Calculated density of states near the Fermi level and maximum atomic spin moment of point defects in crystals that contain nickel

The calculations used AM05 as implemented in SIESTA 5.4.2. They were carried out for 8 point defects in crystals that contain nickel. The table gives the resulting density of states near the Fermi level and maximum atomic spin moment. Before these calculations, all structures were relaxed with PBEsol.

```
crystal     crystal structure                      defect  DOS within 0.4 eV of the Fermi level (states/eV per atom)  max. spin moment of an atom (μB)
MnFeCo3Ni3              P-4m2                    8.33% Cu                                                       1.21                               2.6
Fe2CoNi                P4/mmm                    16.7% Mn                                                       1.19                               2.5
Fe3Co2Ni               P4/mmm                    8.33% Pt                                                       0.95                               2.8
Co3Ni4Cu3                P3m1                      25% Pd                                                       0.95                               1.7
MnFeNi4Pd2                 Pm                      25% Pt                                                       0.87                               3.5
Ni4CuAuSn2               R-3m                      25% Fe                                                       0.76                               2.2
LaZnNi                  P-62m  Fe-doped, cell of 27 atoms                                                       0.72                               1.9
ZnFe2Ni3               P4/mmm                    16.7% Pt                                                       0.72                               2.7
```

The maximum atomic spin moments and the densities of states near the Fermi level of these crystals appear unrelated. The mean maximum atomic spin moment is 2.8 μB for the 5 crystals that contain iron. For the rest it is 1.9 μB. Sorted by maximum atomic spin moment, the table starts with Co3Ni4Cu3 with 25% Pd at 1.7 μB. It ends with MnFeNi4Pd2 with 25% Pt at 3.5 μB.